## Crystals of space group R3m: transverse speed of sound and elastic constant C12

This section treats 7 crystals of space group R3m. The table gives their transverse speed of sound and elastic constant C12, each computed with SevenNet-l3i5+D3(BJ) in SevenNet 0.13.0.

| crystal | transverse speed of sound (km/s) | C12 (GPa) |
|---|---|---|
| ScInO3 | 3.22 | 153 |
| LuScO3 | 2.99 | 146 |
| Zn3Cd2Te5 | 1.59 | 37 |
| Si4SnC5 | 5.16 | 169 |
| ZnSiN2 | 4.22 | 134 |
| Al3In2P5 | 3.13 | 45 |
| Al2In3As3P2 | 2.56 | 42 |

The transverse speed of sound and the elastic constant C12 largely move together: where the transverse speed of sound is higher, the elastic constant C12 is usually higher too. ZnSiN2 and ScInO3 depart from the trend. With a transverse speed of sound of 4.22 km/s, ZnSiN2 exceeds ScInO3 (3.22 km/s), yet the elastic constant C12 of ZnSiN2, 134 GPa, is lower than that of ScInO3, 153 GPa.